## Computed formation energy and minimum optical phonon frequency for crystals of space group R-3m

We calculated the formation energy and minimum optical phonon frequency of 12 crystals of space group R-3m with HSE06, using the unnamed plane-wave code, and collected the results in the table. The mean atomic mass is not a calculated result. It follows directly from the formula.

```
crystal,formation energy (eV/atom),min. optical phonon at Γ (cm⁻¹),mean atomic mass (u)
ScZrN2,-2.00,206.14,41.0
ScHfN2,-2.00,188.44,62.9
ScTiN2,-1.97,231.33,30.2
Ti3N2,-1.62,162.97,34.3
CoPdO2,-1.09,172.44,49.3
Hf2AlN,-1.06,102.44,99.5
NiCuO2,-0.86,-770.88,38.6
CoNiS2,-0.43,108.61,45.4
MgSn2As2,-0.25,65.32,82.3
MgSn2P2,-0.22,73.93,64.7
CdCN2,0.07,179.09,38.1
MgSn3C4N8,0.11,-168.33,33.8
```

There is a clear tendency in the table. Crystals whose minimum optical phonon frequency is higher usually have a formation energy that is lower. Not every pair follows this. For CdCN2 and Hf2AlN the minimum optical phonon frequency is 179.09 cm⁻¹ and 102.44 cm⁻¹, and the formation energy is 0.07 eV/atom and -1.06 eV/atom, so CdCN2 has the higher minimum optical phonon frequency but the higher formation energy. The highest minimum optical phonon frequency in the table belongs to ScTiN2 (231.33 cm⁻¹), the lowest to NiCuO2 (-770.88 cm⁻¹). A series in which one element moves down its group shows the minimum optical phonon frequency decreasing at every step: ScTiN2 231.33 cm⁻¹, ScZrN2 206.14 cm⁻¹, ScHfN2 188.44 cm⁻¹.

A negative value in this phonon table marks an imaginary frequency, and an imaginary frequency means the structure is unstable in this form.